8 crystals of space group P-6m2 that contain oxygen with their band gap and volume per atom, calculated with PBE in Quantum ESPRESSO. Mean atomic mass follows from the formula, not from the calculations.

```json
[
  {"crystal": "LaCuSO", "band gap (eV)": 0.146, "volume per atom (Å³)": 20.5, "mean atomic mass (u)": 62.63},
  {"crystal": "Ti4AlInO2", "band gap (eV)": 0.000, "volume per atom (Å³)": 13.8, "mean atomic mass (u)": 45.66},
  {"crystal": "BaSrMn2O6", "band gap (eV)": 0.281, "volume per atom (Å³)": 13.5, "mean atomic mass (u)": 43.08},
  {"crystal": "Na2AgSbO4", "band gap (eV)": 0.000, "volume per atom (Å³)": 15.5, "mean atomic mass (u)": 42.45},
  {"crystal": "Na2CuSbO4", "band gap (eV)": 0.000, "volume per atom (Å³)": 14.3, "mean atomic mass (u)": 36.91},
  {"crystal": "MgZnO2", "band gap (eV)": 1.233, "volume per atom (Å³)": 11.6, "mean atomic mass (u)": 30.42},
  {"crystal": "MgCuO2", "band gap (eV)": 0.000, "volume per atom (Å³)": 11.2, "mean atomic mass (u)": 29.96},
  {"crystal": "LiScO2", "band gap (eV)": 3.054, "volume per atom (Å³)": 11.5, "mean atomic mass (u)": 20.97}
]
```

Volume per atom ranges from 11.2 Å³ for MgCuO2 to 20.5 Å³ for LaCuSO. Crystals with a larger volume per atom mostly have a higher mean atomic mass. Na2AgSbO4 and Ti4AlInO2 go against this. Na2AgSbO4 has the larger volume per atom (15.5 Å³ against 13.8 Å³) but a lower mean atomic mass (42.45 u against 45.66 u). Na2CuSbO4 and BaSrMn2O6 are a further exception: Na2CuSbO4 has the larger volume per atom (14.3 Å³ against 13.5 Å³), yet its mean atomic mass is lower (36.91 u against 43.08 u).

PBE tends to give band gaps below the measured values.